For 9 crystals that contain lanthanum, the table gives the effective electron mass and band gap. These are calculated values, obtained with mBJ in VASP. Be aware that the structures were not relaxed with the same method. The relaxation was done earlier with PBEsol. No calculation is behind the mean atomic mass. It is fixed by the composition given in the formula.

| crystal | structure | mean atomic mass (u) | electron mass (mₑ) | band gap (eV) |
|---|---|---|---|---|
| LaScAl2O6 | Imm2 | 33.38 | 4.481 | 4.78 |
| LaY3Al4O12 | Im-3m | 35.28 | 1.058 | 4.16 |
| NaLaTi2O6 | P4/mmm | 35.36 | 0.879 | 3.08 |
| KLaTi2O6 | Amm2 | 36.97 | 0.882 | 2.91 |
| LiLaMo2O8 | I-4 | 38.81 | 2.598 | 4.12 |
| LiLaTe2O8 | I-4 | 44.09 | 0.786 | 4.30 |
| RbLaSn2O6 | I-42m | 55.78 | 0.353 | 2.76 |
| Li2LaBiS4 | C2/m | 61.25 | 0.575 | 2.36 |
| LaSF | P4/nmm | 63.32 | 0.805 | 2.41 |

By and large, the mean atomic mass and the band gap move in opposite directions here: where the mean atomic mass is higher, the band gap is usually smaller. There are exceptions, LiLaTe2O8 among them. Its mean atomic mass (44.09 u) is higher than that of NaLaTi2O6 (35.36 u), while its band gap (4.30 eV) is larger than that of NaLaTi2O6 (3.08 eV).